For 10 crystals that contain copper, we calculated the density and Fermi velocity with PBE+U, using VASP, and gathered the results in the table. Whether all of these crystals can be made remains an open question that calculations of this kind do not answer, and some exist only on paper.

```
crystal,structure,density (g/cm³),mean Fermi velocity (×10⁵ m/s)
CuS,P4_2/mmc,4.33,6.8
CuSe,P4_2/mmc,5.43,7.9
CaCuTeO,Pmmm,4.46,3.8
LuYCu2,Heusler,7.95,5.2
YInCu2,Heusler,7.44,6.7
CuO,P4_2/mmc,6.05,3.4
GaCuO2,P3m1,5.52,1.7
CaCuSeO,Pmmm,4.38,4.7
ErYCu2,Heusler,7.65,4.9
CaCuSO,Pmmm,3.79,5.5
```

In this set, the Fermi velocity does not follow the density in any obvious way.